# Crystals of space group Cmmm: mean nearest-neighbour distance and formation energy from calculation

The values in the table are the mean nearest-neighbour distance and formation energy of 10 crystals of space group Cmmm, each calculated with LDA in SIESTA 5.4.2.

| crystal | mean nearest-neighbour distance (Å) | formation energy (eV/atom) |
|---|---|---|
| Hf3TiSe8 | 2.69 | -0.94 |
| Hf3TiO8 | 2.11 | -3.79 |
| Hf3TiS8 | 2.55 | -1.41 |
| NbMoSi4 | 2.63 | -0.56 |
| Nb2O5 | 1.92 | -3.10 |
| NbMo | 2.74 | -0.09 |
| Sb3O7F | 1.99 | -1.49 |
| WMo | 2.70 | 0.00 |
| WMoO4 | 1.95 | -2.39 |
| HfTi2Pb3O9 | 2.09 | -2.79 |

The highest formation energy belonged to WMo (0.00 eV/atom), the lowest to Hf3TiO8 (-3.79 eV/atom). The formation energy and the mean nearest-neighbour distance tended to go up together in this table. One exception was WMoO4 compared with Hf3TiO8. Its formation energy was higher, at -2.39 eV/atom versus -3.79 eV/atom, but its mean nearest-neighbour distance, at 1.95 Å, was smaller than the 2.11 Å of Hf3TiO8. Where only one element changed, moving down its group, the formation energy went up steadily: Hf3TiO8 -3.79 eV/atom, Hf3TiS8 -1.41 eV/atom, Hf3TiSe8 -0.94 eV/atom.